Listed below are the maximum gap near the Fermi level and defect formation energy of 7 point defects in crystals that contain cadmium. All values were obtained from calculations with PBEsol in GPAW 26.7.0.

```
crystal     crystal structure                                               defect  max. gap near the Fermi level (eV)  defect formation energy (eV)
Cd4Te2SeS                 R3m  Cd vacancy (next to 1 S and 3 Se), cell of 31 atoms                                0.47                           3.0
Zn3CdSn2O8               Imm2                    Sn interstitial, cell of 29 atoms                                0.53                           3.8
Mg4ZnCdO6               P-3m1    Cd-on-Mg antisite (site 2 of 2), cell of 48 atoms                                1.77                           4.0
CdSb2O6                 P-31m                         Sb vacancy, cell of 26 atoms                                0.68                          12.9
MgZn2CdO4                 R3m                  Cd-on-Mg antisite, cell of 32 atoms                                0.25                           3.4
ZnCd2TeSe2                 Cm           Cd vacancy (site 4 of 4), cell of 35 atoms                                0.73                           2.7
CdZnS2                   P3m1    Zn-on-Cd antisite (site 3 of 3), cell of 36 atoms                                1.26                          -0.4
```

No clear relation between the maximum gap near the Fermi level and the defect formation energy is seen in this table. The Cd-on-Mg antisite in Mg4ZnCdO6 is found to have the largest maximum gap near the Fermi level in the table (1.77 eV), while the Cd-on-Mg antisite in MgZn2CdO4 has the smallest (0.25 eV). The energies listed apply to neutral defects, where atoms are exchanged with the pure elements.